Films with (100) faces: minimum direct gap, electron affinity and ionisation energy

The table holds calculated minimum direct gap, electron affinity and ionisation energy of 17 films with (100) faces. Method: HISS. Program: the unnamed code. The structures used here come from a relaxation with HSE06. That step came first.

```
crystal          crystal structure    film  minimum direct gap (eV)  electron affinity (eV)  ionisation energy (eV)
TeO2(100)               P2_12_12_1   4.3 Å                    5.492                     1.8                    7.33
TaZn2N3(100)                Cmc2_1   4.9 Å                    4.172                     2.7                    6.39
Mg2CdSeS2(100)              Cmc2_1  12.3 Å                    4.017                     3.2                    7.17
SrAlGaSe4(100)              P4/nbm   3.8 Å                    3.826                     2.9                    6.67
Zn2GaNO2(100)               Cmc2_1   9.6 Å                    3.692                     3.0                    6.74
Ag3AsS4(100)                Pmn2_1   7.7 Å                    3.208                     3.7                    6.87
Ba2HfSe4(100)               I4/mmm   5.1 Å                    2.896                     2.7                    5.49
ZnP2(100)                   Pna2_1   4.6 Å                    2.851                     3.1                    5.64
BeAg2SnS4(100)                 I-4   8.4 Å                    2.804                     3.3                    6.10
SrS3(100)                     Aea2  13.5 Å                    2.687                     2.7                    5.41
Zn3Hg2Se5(100)                Imm2   6.2 Å                    2.504                     3.9                    6.38
SrB2C2(100)                 I4/mcm  10.8 Å                    2.430                     2.9                    4.98
Mg2ZnCdSe4(100)              I-42m  14.8 Å                    1.858                     5.1                    6.97
Cd2SiSnP4(100)                 I-4  14.4 Å                    1.799                     3.7                    5.55
Sn2Te5(100)                   C2/m   5.8 Å                    1.764                     3.4                    5.16
CdSn4Se5(100)                 I4/m   9.3 Å                    1.640                     3.6                    4.77
Sr2MgSb2(100)               Cmc2_1   9.5 Å                    1.201                     2.9                    4.05
```

The minimum direct gap is largest for TeO2(100) (5.492 eV) and smallest for Sr2MgSb2(100) (1.201 eV). Sorted by ionisation energy, the crystals show a mostly rising minimum direct gap. A crystal with a higher ionisation energy usually has a larger minimum direct gap. Mg2ZnCdSe4(100) and Ba2HfSe4(100) break the trend. The ionisation energy is higher for Mg2ZnCdSe4(100) (6.97 eV) than for Ba2HfSe4(100) (5.49 eV). The minimum direct gap is smaller for Mg2ZnCdSe4(100) (1.858 eV) than for Ba2HfSe4(100) (2.896 eV). Ag3AsS4(100) and TaZn2N3(100) likewise do not follow the tendency. For Ag3AsS4(100), the ionisation energy is 6.87 eV. For TaZn2N3(100), it is 6.39 eV. The minimum direct gap is 3.208 eV for Ag3AsS4(100) and 4.172 eV for TaZn2N3(100). So Ag3AsS4(100) has the higher ionisation energy, but its minimum direct gap is smaller. Split the table by whether the crystals contain tin. The 4 that do have a mean minimum direct gap of 2.002 eV. The others have a mean of 3.141 eV.